**Tellurium vacancies in crystals that contain selenium, defect formation energy, maximum gap near the Fermi level and outward shift of the neighbours**

I ran r2SCAN+rVV10 calculations in the unnamed plane-wave code for 7 tellurium vacancies in crystals that contain selenium, and the table collects their defect formation energy, maximum gap near the Fermi level and outward shift of the neighbours.

```
crystal       crystal structure                                      defect  defect formation energy (eV)  max. gap near the Fermi level (eV)  mean outward shift of neighbours (Å)
Zn3Te2Se                  I-4m2                Te vacancy, cell of 29 atoms                         3.296                               1.752                                −0.203
Ge4TeSe2S                    Pm                Te vacancy, cell of 31 atoms                         1.836                               0.705                                −0.535
In4TeSeS2                  P3m1                Te vacancy, cell of 31 atoms                         1.591                               0.642                                −0.329
WMo3Te7Se                  P3m1  Te vacancy (site 7 of 7), cell of 35 atoms                         2.841                               0.422                                −0.233
W2Mo2Te5Se2S                 Cm  Te vacancy (site 5 of 5), cell of 23 atoms                         2.459                               0.412                                −0.113
BiSb3Te5Se                  R3m  Te vacancy (site 3 of 5), cell of 29 atoms                         1.548                               0.296                                −0.197
Mo2Te3Se                   P3m1  Te vacancy (site 1 of 3), cell of 23 atoms                         2.799                               0.240                                −0.086
```

Of all entries, the Te vacancy in Zn3Te2Se has the largest maximum gap near the Fermi level, at 1.752 eV, and the Te vacancy in Mo2Te3Se has the smallest, at 0.240 eV. Sorting by outward shift of the neighbours puts the crystals roughly, but not exactly, in order of falling maximum gap near the Fermi level.

One exception is the Te vacancy in Zn3Te2Se: its outward shift of the neighbours is larger than that of the Te vacancy in In4TeSeS2 (−0.203 Å against −0.329 Å), yet its maximum gap near the Fermi level is larger (1.752 eV against 0.642 eV). Averaged over the 3 crystals that contain molybdenum, the maximum gap near the Fermi level is 0.358 eV, against 0.849 eV for the rest.

All defects here are neutral. Their energies refer to exchanging atoms with the pure elements.